The following table gathers 8 films with (110) faces, together with their ionisation energy and minimum direct gap as calculated at the PBE+D3 level in SIESTA 5.4.2. The crystal structures used here had been relaxed beforehand with PBE.

```
crystal          crystal structure    film  ionisation energy (eV)  minimum direct gap (eV)
SiO2(110)                   rutile  15.0 Å                   7.915                    3.743
SiGeO4(110)                 C222_1  10.1 Å                   8.280                    3.884
In2Si2O7(110)                 C2/m  15.7 Å                   7.098                    2.167
GeSnO4(110)                 I4_1md   7.0 Å                   7.880                    1.594
Mg2As2O7(110)                 C2/m  15.5 Å                   7.250                    3.159
GaP(110)               zinc blende   7.8 Å                   5.225                    1.909
ZnGeP2(110)                  I-42d   7.8 Å                   5.300                    1.074
Na2LiGaAs2(110)               Cmce  13.9 Å                   3.886                    0.792
```

Of all the crystals here, SiGeO4(110) has the largest minimum direct gap (3.884 eV), while Na2LiGaAs2(110) has the smallest (0.792 eV). If you plot the minimum direct gap against the ionisation energy, most points follow a rising trend, so a higher ionisation energy usually means a larger minimum direct gap. You can see an exception in GeSnO4(110) and In2Si2O7(110): GeSnO4(110) has the higher ionisation energy of the two, 7.880 eV compared with 7.098 eV, and still its minimum direct gap (1.594 eV) is smaller than that of In2Si2O7(110) (2.167 eV). With ionisation energies of 7.915 eV and 7.880 eV, SiO2(110) and GeSnO4(110) are practically alike in this respect, but their minimum direct gaps of 3.743 eV and 1.594 eV are clearly apart.